## Mean nearest-neighbour distance and Fermi velocity of crystals of the Cu3Au type that contain platinum: Calculated Values

The mean nearest-neighbour distance and Fermi velocity of 9 crystals of the Cu3Au type that contain platinum were computed in VASP at the SCAN level and are listed here. The mean atomic mass is not a calculated result but follows from the formula.

```
crystal	mean nearest-neighbour distance (Å)	mean atomic mass (u)	mean Fermi velocity (×10⁵ m/s)
YPt3	2.867	168.5	4.384
HgPt3	2.827	196.5	3.989
Pt3Sn	2.816	176.0	3.386
InPt3	2.809	175.0	4.144
ScPt3	2.780	157.5	4.293
Pt3Ge	2.753	164.5	3.497
VPt3	2.726	159.0	3.496
FePt3	2.717	160.3	4.171
Ni3Pt	2.540	92.8	2.730
```

In most pairs, the crystal with the higher mean atomic mass also has the larger mean nearest-neighbour distance. Compare Pt3Sn with YPt3: the mean atomic mass is 176.0 u against 168.5 u, while the mean nearest-neighbour distance is 2.816 Å against 2.867 Å, so Pt3Sn has the smaller mean nearest-neighbour distance despite the higher mean atomic mass. Of all entries, YPt3 reaches the largest mean nearest-neighbour distance (2.867 Å) and Ni3Pt the smallest (2.540 Å).